The density of states near the Fermi level and volume per atom of 8 crystals of three elements are tabulated below. I obtained them from calculations with HSE12, carried out in the unnamed code. I derived the mean atomic mass from each formula. It is not an output of the calculations.

```
crystal           DOS within 0.2 eV of the Fermi level (states/eV per atom)  mean atomic mass (u)  volume per atom (Å³)
TiTaAl4 (Amm2)                                                         0.30                    56                 15.71
Fe2PtSn (F-43m)                                                        0.29                   106                 15.23
GaFe2Pt (F-43m)                                                        0.48                    94                 13.60
TiCu4Ag (F-43m)                                                        0.42                    68                 13.46
TiCu4Ir (F-43m)                                                        0.62                    82                 12.57
TiAlCo2 (P4/mmm)                                                       0.34                    48                 11.90
V2GaC (P6_3/mmc)                                                       0.37                    46                 11.49
GaNi5P (P4/mmm)                                                        0.08                    56                 11.14
```

Knowing the density of states near the Fermi level of a crystal in this set tells me little about its mean atomic mass. The density of states near the Fermi level ranges from 0.08 states/eV per atom for GaNi5P to 0.62 states/eV per atom for TiCu4Ir.